### Calculated elastic constant C33 and formation energy for a set of crystals of space group P-6m2

For each of 13 crystals of space group P-6m2, we calculated the elastic constant C33 and formation energy with PET-OMat-S, using UPET.

| crystal | C33 (GPa) | formation energy (eV/atom) |
|---|---|---|
| Ag3Au3Sb2 | 123 | 0.009 |
| NiCu2Sn | 145 | 0.266 |
| V2CuAuS4 | 357 | −0.613 |
| NiIr11 | 538 | 0.077 |
| Na6GeTe | 33 | −0.351 |
| TiNbC2 | 509 | −0.150 |
| Na3I2Br | 36 | −1.443 |
| Mn2CdSb | 64 | 0.297 |
| AlInCu2Pt2 | 281 | −0.376 |
| Al3Rh | 211 | −0.374 |
| VIn2CS | 156 | 0.184 |
| AgAu2Bi | 120 | 0.054 |
| Zr5C2N3 | 529 | −0.922 |

The highest elastic constant C33 in the table, 538 GPa, is found for NiIr11. At the other end, Na6GeTe has the lowest elastic constant C33, 33 GPa. Across the table, the formation energy does not follow the elastic constant C33 in any obvious way. Although the elastic constant C33 of NiIr11 (538 GPa) is close to that of Zr5C2N3 (529 GPa), their formation energy differs clearly, at 0.077 eV/atom and −0.922 eV/atom.